Below, 12 crystals of three elements are listed together with their elastic constant C12 and volume per atom, which were obtained from PET-MAD-S 1.6+D3(BJ) calculations in UPET.

| crystal | structure | C12 (GPa) | volume per atom (Å³) |
|---|---|---|---|
| In2TeSe | P3m1 | 20.69 | 32.182 |
| KSbS2 | R-3m | 22.50 | 25.776 |
| AlGa4Sb5 | R3m | 32.70 | 28.548 |
| SnSeS | P3m1 | 41.90 | 24.387 |
| RbYF4 | R-3m | 54.04 | 16.739 |
| Al2CS | R3m | 57.08 | 15.125 |
| ZnGeS3 | R3c | 95.27 | 17.959 |
| Mg3WO6 | R-3 | 98.15 | 10.753 |
| ZnSiN2 | R3m | 115.95 | 10.320 |
| Ru4Ge3C | R3 | 141.60 | 13.396 |
| ScInO3 | R32 | 160.99 | 12.129 |
| AgPO3 | Fd-3m | 175.00 | 9.600 |

Where the volume per atom is larger, the elastic constant C12 is mostly lower. Against the trend, a larger volume per atom is found for Ru4Ge3C than for Mg3WO6 (13.396 Å³ and 10.753 Å³), whereas the elastic constant C12 of Ru4Ge3C is higher: 141.60 GPa, compared with 98.15 GPa. Among the crystals, 3 contain oxygen. Their mean volume per atom is 10.827 Å³, against 20.492 Å³ for the remainder.